Table of volume per atom and density for crystals of space group P3m1

The table lists volume per atom and density for 9 crystals of space group P3m1, calculated with PBE in VASP 6.6.1. The column for mean atomic mass is taken from the formula, not from the calculations.

\begin{tabular}{lrrr}
\hline
crystal & volume per atom (Å³) & mean atomic mass (u) & density (g/cm³) \\
\hline
MgCd5Te6 & 36.04 & 112.7 & 5.19 \\
BaTlN & 31.12 & 118.6 & 6.33 \\
GeSnTe3 & 31.02 & 114.8 & 6.15 \\
CdZnS2 & 23.04 & 60.5 & 4.36 \\
InBiO2 & 17.17 & 88.9 & 8.60 \\
Ga2SnO2 & 15.52 & 58.0 & 6.21 \\
Al3N & 14.35 & 23.7 & 2.75 \\
Zn4BeO & 14.10 & 47.8 & 5.62 \\
B3N & 9.47 & 11.6 & 2.04 \\
\hline
\end{tabular}

The density and the mean atomic mass tend to rise together: a higher density usually comes with a higher mean atomic mass. An exception appears with Ga2SnO2 (density 6.21 g/cm³, mean atomic mass 58.0 u) and MgCd5Te6 (density 5.19 g/cm³, mean atomic mass 112.7 u): the crystal with the higher density, Ga2SnO2, has the lower mean atomic mass.

For MgCd5Te6 the volume per atom is 36.04 Å³, and for Ga2SnO2 it is 15.52 Å³. This is why MgCd5Te6 ends up less dense, even with the heavier atoms. BaTlN and Ga2SnO2 have nearly the same density (6.33 g/cm³ and 6.21 g/cm³) but clearly different mean atomic masses: 118.6 u and 58.0 u.